The following table contains calculated values of density, formation energy and volume per atom for 11 crystals that contain silicon. The calculations were carried out in MACE with MACE-MPA-0. The column of mean atomic mass was not produced by the calculations. It is simply worked out from the formula.

| crystal | structure | density (g/cm³) | formation energy (eV/atom) | volume per atom (Å³) | mean atomic mass (u) |
|---|---|---|---|---|---|
| Hf2CoIr3Si4 | C222 | 12.201 | -0.83 | 15.04 | 110 |
| Fe7RhRe4Si4 | P-43m | 11.609 | -0.01 | 12.08 | 84 |
| TaW3Si4Ge4 | Cm | 10.752 | -0.17 | 14.61 | 95 |
| CoNi3Si4 | Pm | 6.036 | -0.53 | 11.94 | 43 |
| HfSi3C4 | P3m1 | 5.377 | -0.08 | 12.00 | 39 |
| Zr2TiMoSi8 | P2 | 5.072 | -0.49 | 15.03 | 46 |
| ZrSi4Sn3S2O14 | Pm | 4.415 | -2.15 | 13.29 | 35 |
| Mg3Si2GeAs6 | P31m | 3.504 | -0.18 | 25.72 | 54 |
| Si7Sn | R3 | 3.288 | 0.19 | 19.90 | 39 |
| SiGeO4 | R-3m | 2.378 | -2.30 | 19.17 | 27 |
| SiSnS4 | F-43m | 1.484 | 0.00 | 51.29 | 46 |

When the crystals are compared in pairs, the one with the larger volume per atom usually has the lower density. The trend does not hold everywhere. Compared with HfSi3C4, Hf2CoIr3Si4 has a larger volume per atom (15.04 Å³ against 12.00 Å³), but its density is higher (12.201 g/cm³ against 5.377 g/cm³). Although Hf2CoIr3Si4 has the larger volume per atom, it is the denser of the two. This is explained by the heavier atoms of Hf2CoIr3Si4: the mean atomic mass is 110 u, compared with 39 u for HfSi3C4.